Films that contain indium: surface energy and mean nearest-neighbour distance

Below are 12 films that contain indium with their surface energy and mean nearest-neighbour distance. Each value was calculated in the chgnet package with CHGNet 0.3.0.

| crystal | crystal structure | film | surface energy (J/m²) | mean nearest-neighbour distance (Å) |
|---|---|---|---|---|
| InBi(100) | P4/nmm | 7.3 Å | 0.093 | 3.02 |
| GaIn4As5(100) | Imm2 | 8.6 Å | 0.159 | 2.56 |
| In3AsP2(100) | Imm2 | 6.3 Å | 0.192 | 2.54 |
| AlIn2SbP2(010) | Imm2 | 6.4 Å | 0.237 | 2.49 |
| InCuSe2(110) | I-42d | 8.3 Å | 0.178 | 2.44 |
| AlInP2(11-20) | R3m | 6.0 Å | 0.398 | 2.39 |
| GaInP2(100) | Pmn2_1 | 8.0 Å | 0.264 | 2.39 |
| CuInS2(110) | I-42d | 7.9 Å | 0.205 | 2.31 |
| Al2In2P3N(11-20) | P3m1 | 5.8 Å | 0.414 | 2.28 |
| InN(10-10) | wurtzite | 6.1 Å | 0.651 | 2.12 |
| In2O3(0001) | R-3c | 9.8 Å | 0.759 | 2.10 |
| Sc4AlInN6(010) | C2/m | 9.4 Å | 1.246 | 2.10 |

The table shows a trend. Where the surface energy is higher, the mean nearest-neighbour distance is mostly smaller. AlInP2(11-20) is an exception. Its surface energy is higher than that of CuInS2(110) (0.398 J/m² against 0.205 J/m²). Yet its mean nearest-neighbour distance is larger: 2.39 Å against 2.31 Å.